## C-axis lattice thermal conductivity at 300 K, band gap, volume per atom and density of crystals of three elements

Below are the c-axis lattice thermal conductivity at 300 K, band gap, volume per atom and density of 7 crystals of three elements. The values are results of PBEsol calculations carried out with the unnamed plane-wave code.

| crystal | c-axis lattice thermal conductivity at 300 K (W/(m K)) | band gap (eV) | volume per atom (Å³) | density (g/cm³) |
|---|---|---|---|---|
| CaMoO4 (I4_1/a) | 2.62 | 3.4 | 12.8 | 4.338 |
| Ga7As6P (R3m) | 25.31 | 0.6 | 22.3 | 5.157 |
| Cd3Se2S (P3m1) | 4.89 | 0.6 | 27.0 | 5.413 |
| Ga2In5As7 (R3m) | 10.80 | 0.0 | 26.6 | 5.515 |
| Ga2In5Sb7 (R3m) | 7.26 | 0.0 | 32.9 | 5.646 |
| KTaO3 (R-3) | 1.85 | 4.6 | 15.1 | 5.906 |
| Ga3In2N5 (I-4m2) | 46.86 | 0.5 | 12.9 | 6.546 |

- The band gap and the c-axis lattice thermal conductivity at 300 K tend to change in opposite directions: crystals with a larger band gap mostly have a lower c-axis lattice thermal conductivity at 300 K.
- One exception is Ga7As6P. Its band gap is larger than that of Ga2In5Sb7 (0.6 eV against 0.0 eV), but its c-axis lattice thermal conductivity at 300 K, 25.31 W/(m K), is higher than that of Ga2In5Sb7, 7.26 W/(m K).
- The c-axis lattice thermal conductivity at 300 K is highest for Ga3In2N5 (46.86 W/(m K)) and lowest for KTaO3 (1.85 W/(m K)).